**Calculated values of density of states near the Fermi level and work function for films with (110) faces**

Using VASP 6.6.1 with PBE, I obtained the density of states near the Fermi level and work function of 11 films with (110) faces, listed in the table below. Before these calculations, I relaxed all structures with PBEsol.

```json
[
  {"crystal": "RuOsB4(110)", "crystal structure": "Pmm2", "film": "7.3 Å", "DOS within 0.2 eV of the Fermi level (states/eV per atom)": 0.30, "work function (eV)": 5.36},
  {"crystal": "CoPt(110)", "crystal structure": "P4/mmm", "film": "9.4 Å", "DOS within 0.2 eV of the Fermi level (states/eV per atom)": 1.37, "work function (eV)": 5.08},
  {"crystal": "Au(110)", "crystal structure": "fcc", "film": "4.3 Å", "DOS within 0.2 eV of the Fermi level (states/eV per atom)": 0.33, "work function (eV)": 5.07},
  {"crystal": "AlCo(110)", "crystal structure": "CsCl type", "film": "8.0 Å", "DOS within 0.2 eV of the Fermi level (states/eV per atom)": 0.71, "work function (eV)": 4.85},
  {"crystal": "V(110)", "crystal structure": "bcc", "film": "6.3 Å", "DOS within 0.2 eV of the Fermi level (states/eV per atom)": 1.57, "work function (eV)": 4.83},
  {"crystal": "Al2CoNi(110)", "crystal structure": "P4/mmm", "film": "6.0 Å", "DOS within 0.2 eV of the Fermi level (states/eV per atom)": 0.70, "work function (eV)": 4.81},
  {"crystal": "Al3CoNi2(110)", "crystal structure": "P4/mmm", "film": "8.0 Å", "DOS within 0.2 eV of the Fermi level (states/eV per atom)": 0.65, "work function (eV)": 4.76},
  {"crystal": "TiAu(110)", "crystal structure": "–", "film": "7 Å, Au at the surface", "DOS within 0.2 eV of the Fermi level (states/eV per atom)": 1.01, "work function (eV)": 4.04},
  {"crystal": "Ti2CN(110)", "crystal structure": "P4/mmm", "film": "8.5 Å", "DOS within 0.2 eV of the Fermi level (states/eV per atom)": 0.25, "work function (eV)": 3.56},
  {"crystal": "Li2GaPt(110)", "crystal structure": "F-43m", "film": "4.2 Å", "DOS within 0.2 eV of the Fermi level (states/eV per atom)": 0.33, "work function (eV)": 3.45},
  {"crystal": "NaPb(110)", "crystal structure": "P4/mmm", "film": "7.1 Å", "DOS within 0.2 eV of the Fermi level (states/eV per atom)": 0.67, "work function (eV)": 3.12}
]
```

For these crystals, knowing the work function says little about the density of states near the Fermi level. Although their work functions are almost equal, at 4.83 eV for V(110) and 4.81 eV for Al2CoNi(110), the density of states near the Fermi level differs clearly: 1.57 states/eV per atom against 0.70 states/eV per atom. Separating the 4 crystals that contain cobalt from the rest gives mean work functions of 4.88 eV and 4.20 eV, respectively.